The table below contains 11 films with (11-20) faces, together with their work function and mean nearest-neighbour distance as calculated in VASP 6.6.1 with PBEsol.

| crystal | crystal structure | film | work function (eV) | mean nearest-neighbour distance (Å) |
|---|---|---|---|---|
| Ce2SO2(11-20) | P-3m1 | 3.9 Å | 2.17 | 2.281 |
| TaWN2(11-20) | P-6m2 | 4.3 Å | 4.12 | 2.091 |
| AlAg(11-20) | R-3m | 8.8 Å | 4.45 | 2.716 |
| Cd2NF(11-20) | R-3m | 6.9 Å | 4.54 | 2.257 |
| AlIn2SbP2(11-20) | P-3m1 | 7.6 Å | 5.05 | 2.552 |
| CrSb(11-20) | NiAs type | 3.9 Å | 5.06 | 2.664 |
| B2SbAs(11-20) | R3m | 5.3 Å | 5.35 | 2.075 |
| Na3N(11-20) | P6/mmm | 4.4 Å | 2.29 | 2.364 |
| AlAs(11-20) | NiAs type | 9.4 Å | 5.11 | 2.538 |
| Y(11-20) | hcp | 7.2 Å | 2.99 | 3.396 |
| AlGaSbAs(11-20) | R3m | 6.3 Å | 4.96 | 2.500 |

The work function ranges from 2.17 eV for Ce2SO2(11-20) to 5.35 eV for B2SbAs(11-20). No clear connection between the mean nearest-neighbour distance and the work function can be seen among these crystals. Separating the 4 crystals that contain antimony from the rest gives a mean work function of 5.10 eV for the former and 3.67 eV for the latter. Although the mean nearest-neighbour distance of Ce2SO2(11-20) (2.281 Å) is close to that of Cd2NF(11-20) (2.257 Å), their work function differs clearly: 2.17 eV against 4.54 eV.